# Crystals that contain antimony compared by Fermi velocity, density of states near the Fermi level, density and mean nearest-neighbour distance

We take 7 crystals that contain antimony and compare their Fermi velocity, density of states near the Fermi level, density and mean nearest-neighbour distance, calculated with SCAN using GPAW.

| crystal | mean Fermi velocity (×10⁵ m/s) | DOS within 0.2 eV of the Fermi level (states/eV per atom) | density (g/cm³) | mean nearest-neighbour distance (Å) |
|---|---|---|---|---|
| SnSb (rock salt) | 13.725 | 0.456 | 7.0 | 3.06 |
| GaSb (P4/mmm) | 11.741 | 0.427 | 6.9 | 3.18 |
| Li2PdSb (F-43m) | 8.534 | 0.293 | 6.5 | 2.72 |
| PdSb (NiAs type) | 8.023 | 0.432 | 9.3 | 2.74 |
| Cu3Sb (Fm-3m) | 6.407 | 0.281 | 8.9 | 2.66 |
| Cu2AgSb (F-43m) | 6.277 | 0.287 | 9.0 | 2.77 |
| Ba3Sb (Fm-3m) | 3.572 | 1.409 | 5.3 | 3.78 |

As the density of states near the Fermi level goes up, the mean nearest-neighbour distance mostly goes up with it. SnSb breaks this: its density of states near the Fermi level is higher than that of GaSb, 0.456 states/eV per atom against 0.427 states/eV per atom, yet its mean nearest-neighbour distance is smaller, 3.06 Å against 3.18 Å. Looking at density of states near the Fermi level, the range runs from 0.281 states/eV per atom for Cu3Sb up to 1.409 states/eV per atom for Ba3Sb.